# Calculated maximum gap near the Fermi level and maximum atomic spin moment of point defects in crystals that contain lithium

For 12 point defects in crystals that contain lithium we calculated the maximum gap near the Fermi level and maximum atomic spin moment with r2SCAN, running VASP, and the results are summarised below. The geometries used here come from an earlier relaxation with PBE.

| crystal | crystal structure | defect | max. gap near the Fermi level (eV) | max. spin moment of an atom (μB) |
|---|---|---|---|---|
| LiI | NiAs type | Te-doped, cell of 48 atoms | 4.469 | 0.37 |
| Na3LiI4 | P-43m | Li vacancy, cell of 31 atoms | 4.324 | 0.13 |
| Li2TaNbO6 | Amm2 | Li vacancy, cell of 29 atoms | 3.780 | 0.21 |
| NaLiTa2O6 | R3 | Li vacancy, cell of 39 atoms | 3.513 | 0.08 |
| LiH2N | I-4 | Li vacancy (4-fold site), cell of 31 atoms | 3.459 | 0.18 |
| KLi2AgF4 | I-4 | Hg-doped, cell of 32 atoms | 2.727 | 0.31 |
| LiInO2 | I4_1/amd | Zn-doped, cell of 32 atoms | 1.986 | 0.16 |
| LiNbMnO4 | P4_322 | Li-on-Mn antisite, cell of 28 atoms | 1.422 | 4.46 |
| Li2NbBiO6 | R-3 | Zr-doped, cell of 40 atoms | 1.384 | 0.06 |
| LiC | Immm | Li-on-C antisite, cell of 32 atoms | 1.264 | 0.40 |
| LiMg6GaO8 | P4/mmm | Au-doped, cell of 32 atoms | 1.054 | 0.51 |
| Li5PCl2 | P2/m | Mg-doped, cell of 32 atoms | 0.901 | 0.11 |

We see no obvious link between maximum atomic spin moment and maximum gap near the Fermi level in this set. Of the crystals listed, 3 contain niobium. Their mean maximum atomic spin moment is 1.58 μB, compared with 0.25 μB for the rest.